In this example we consider 10 crystals that contain tin. For each of them the maximum zone-centre phonon frequency without LO shift and Grüneisen parameter were calculated at the PET-OMAD-S level using UPET 0.3.1, and the results are collected in the following table.

| crystal | structure | max. phonon at Γ, no LO shift (cm⁻¹) | Grüneisen parameter at 300 K |
|---|---|---|---|
| SiGe2Sn | P-4m2 | 357.1 | 0.5 |
| Ge3Sn | P-4m2 | 255.4 | 0.7 |
| SiSn3C4 | P-43m | 668.4 | 0.8 |
| LiAlSn | half-Heusler | 281.8 | 1.1 |
| MgZnSn | half-Heusler | 195.2 | 2.3 |
| Pd3Sn | Cu3Au type | 203.4 | 2.5 |
| LuNi2Sn | Heusler | 162.8 | 2.5 |
| MgAgPdSn | F-43m | 221.7 | 2.8 |
| LuPd2Sn | Heusler | 130.7 | 3.0 |
| Au2Sn | I4/mmm | 129.1 | 3.2 |

- The table suggests an inverse connection between Grüneisen parameter and maximum zone-centre phonon frequency without LO shift. Crystals with a larger Grüneisen parameter usually show a lower maximum zone-centre phonon frequency without LO shift.
- The tendency does not hold for every pair. Compare MgAgPdSn and MgZnSn: MgAgPdSn has the larger Grüneisen parameter (2.8 against 2.3), while its maximum zone-centre phonon frequency without LO shift is higher (221.7 cm⁻¹ against 195.2 cm⁻¹).
- Among these crystals, the maximum zone-centre phonon frequency without LO shift is highest for SiSn3C4 and lowest for Au2Sn, with values of 668.4 cm⁻¹ and 129.1 cm⁻¹ respectively.